We calculated the minimum optical phonon frequency, band gap and effective electron mass of 10 crystals of space group Cm at the PBEsol level with the unnamed plane-wave code. The values are listed in the table below.

```json
[
  {"crystal": "Al2GaSb2As", "min. optical phonon at Γ (cm⁻¹)": 59, "band gap (eV)": 0.75, "electron mass (mₑ)": 0.2},
  {"crystal": "CaMg2ZnCd2O6", "min. optical phonon at Γ (cm⁻¹)": 63, "band gap (eV)": 1.25, "electron mass (mₑ)": 0.2},
  {"crystal": "ScAlIn2N4", "min. optical phonon at Γ (cm⁻¹)": 93, "band gap (eV)": 1.29, "electron mass (mₑ)": 0.2},
  {"crystal": "Sc3AlBN5", "min. optical phonon at Γ (cm⁻¹)": 161, "band gap (eV)": 0.71, "electron mass (mₑ)": 0.5},
  {"crystal": "ScAl2InO6", "min. optical phonon at Γ (cm⁻¹)": 93, "band gap (eV)": 3.22, "electron mass (mₑ)": 0.4},
  {"crystal": "Si4SnC5", "min. optical phonon at Γ (cm⁻¹)": 153, "band gap (eV)": 0.95, "electron mass (mₑ)": 0.3},
  {"crystal": "Al3GaO6", "min. optical phonon at Γ (cm⁻¹)": 155, "band gap (eV)": 3.83, "electron mass (mₑ)": 0.3},
  {"crystal": "CaMg2ZnCd2Se6", "min. optical phonon at Γ (cm⁻¹)": 27, "band gap (eV)": 1.45, "electron mass (mₑ)": 0.1},
  {"crystal": "CdCu2SiSeS3", "min. optical phonon at Γ (cm⁻¹)": 54, "band gap (eV)": 0.88, "electron mass (mₑ)": 0.1},
  {"crystal": "CaMg2ZnCd2S6", "min. optical phonon at Γ (cm⁻¹)": 42, "band gap (eV)": 2.07, "electron mass (mₑ)": 0.2}
]
```

Across the table, the minimum optical phonon frequency is highest for Sc3AlBN5 (161 cm⁻¹) and lowest for CaMg2ZnCd2Se6 (27 cm⁻¹). On the whole, the effective electron mass tends to be larger where the minimum optical phonon frequency is higher.

Si4SnC5 and ScAl2InO6 provide a counterexample. The minimum optical phonon frequency of Si4SnC5 is higher (153 cm⁻¹ against 93 cm⁻¹), but the effective electron mass of Si4SnC5 is smaller (0.3 mₑ against 0.4 mₑ). The values CaMg2ZnCd2O6 63 cm⁻¹, CaMg2ZnCd2S6 42 cm⁻¹, CaMg2ZnCd2Se6 27 cm⁻¹ show a monotonic decrease in the minimum optical phonon frequency as the varying element descends its group. The band gaps reported here, obtained with PBEsol, are likely to be somewhat smaller than the measured values.